# Crystals of space group Cm that contain nitrogen: band gaps

This table brings together 7 crystals of space group Cm that contain nitrogen and their band gaps. The numbers come from HSE03 calculations run in the unnamed code. All calculations start from crystal structures relaxed with PBEsol. The mean atomic mass is included for reference and follows from the formula alone.

| crystal | mean atomic mass (u) | band gap (eV) |
|---|---|---|
| Sc3AlBN5 | 24 | 1.667 |
| ScAl6InN8 | 27 | 3.530 |
| Sc3AlGaN5 | 30 | 1.549 |
| Sc3AlInN5 | 35 | 1.817 |
| CrMoN2 | 44 | 0.000 |
| TaCrN2 | 65 | 0.000 |
| CrWN2 | 66 | 0.000 |

On average, the band gap is 0.000 eV for the 3 crystals that contain chromium and 2.141 eV for the rest. The band gap and the mean atomic mass mostly pull in opposite directions here: a larger band gap usually comes with a lower mean atomic mass. Not every crystal fits, though. ScAl6InN8 has a larger band gap than Sc3AlBN5 (3.530 eV against 1.667 eV), yet a higher mean atomic mass (27 u against 24 u).